Crystals of space group P6_3/mmc: density and volume per atom

For 10 crystals of space group P6_3/mmc, density and volume per atom were calculated with SevenNet at the SevenNet-0 level, and the results are collected below. The mean atomic mass is not a calculated result but follows from the formula.

| crystal | density (g/cm³) | mean atomic mass (u) | volume per atom (Å³) |
|---|---|---|---|
| TiC | 4.06 | 29.9 | 12.255 |
| BaZrS3 | 4.15 | 64.9 | 26.015 |
| Al5Co2 | 4.33 | 36.1 | 13.844 |
| YMnO3 | 4.88 | 38.4 | 13.052 |
| BaZrSe3 | 5.29 | 93.1 | 29.224 |
| BaZrTe3 | 5.90 | 122.3 | 34.437 |
| In3Au | 8.35 | 135.4 | 26.929 |
| Fe3Sn | 8.57 | 71.6 | 13.873 |
| Ru2Si | 9.49 | 76.7 | 13.432 |
| Co3Mo | 9.78 | 68.2 | 11.572 |

Crystals with a higher mean atomic mass mostly have a larger volume per atom as well, though not in every case. For Ru2Si and BaZrS3, things go the other way: Ru2Si leads in mean atomic mass with 76.7 u against 64.9 u, but its volume per atom is smaller, at 13.432 Å³ compared with 26.015 Å³.